Comparing lattice parameters b across crystals of space group P2/m

The lattice parameters b shown below were not measured but calculated, with vdW-DF-cx in SIESTA, for 7 crystals of space group P2/m. The mean atomic mass in the table is not a result of the calculations. It follows directly from the chemical formula.

| crystal | mean atomic mass (u) | b (Å) |
|---|---|---|
| Ta2VMn | 116.9 | 4.18 |
| ZrTiSn2Te8 | 116.4 | 3.92 |
| ZrTiSn2Se8 | 84.0 | 3.76 |
| ZrPtS4 | 69.1 | 3.61 |
| ZrTaS4 | 66.7 | 3.46 |
| ZrTiSn2S8 | 52.7 | 3.61 |
| TiSnS4 | 49.1 | 3.55 |

If we sort the table by lattice parameter b, Ta2VMn comes out on top with 4.18 Å, and ZrTaS4 sits at the bottom with 3.46 Å. The mean atomic mass and the lattice parameter b generally go up together here: where the mean atomic mass is higher, the lattice parameter b is usually larger too. We should not expect the rule to hold for every pair. For ZrTaS4 and ZrTiSn2S8, the mean atomic mass values are 66.7 u and 52.7 u, so ZrTaS4 has the higher one, but the lattice parameter b values are 3.46 Å and 3.61 Å, and the lattice parameter b of ZrTaS4 is smaller.